I calculated the band gap, ionisation energy and electron affinity of 10 films that contain phosphorus with PBE in GPAW 26.7.0 with local orbitals and list the results in the table below. All structures were relaxed with PBEsol prior to the calculations reported here.

```
crystal           crystal structure                   film  band gap (eV)  ionisation energy (eV)  electron affinity (eV)
Al2GaInP4(010)                   Cm                  3.9 Å           2.08                   5.663                    3.58
In2SbP(11-20)                  P3m1                  8.7 Å           1.16                   4.817                    3.66
Ga2AsP(11-20)                  P3m1                  9.8 Å           1.43                   5.170                    3.74
Ga3As2P(100)                   Imm2                  7.9 Å           1.11                   5.011                    3.90
Al3Ga2As2P3(010)                 Cm                  7.8 Å           1.23                   5.341                    4.11
Al2GaP3(11-20)                 P3m1                  7.7 Å           1.35                   5.558                    4.21
CdGeAsP(11-20)                  R3m                  8.2 Å           0.47                   4.990                    4.52
Ga2SbP(10-10)                     –  8 Å, P at the surface           0.69                   5.223                    4.53
Al4GaP5(100)                    I-4                 17.3 Å           0.91                   5.479                    4.57
Al2GaAsP2(010)                 Imm2                  5.9 Å           0.28                   5.164                    4.89
```

I observe a tendency for the electron affinity to decrease as the band gap increases, with some exceptions. An exception is found for Al2GaP3(11-20) and In2SbP(11-20): the band gap of Al2GaP3(11-20) is larger (1.35 eV against 1.16 eV), yet its electron affinity is larger (4.21 eV against 3.66 eV). The electron affinity ranges from 3.58 eV for Al2GaInP4(010) to 4.89 eV for Al2GaAsP2(010).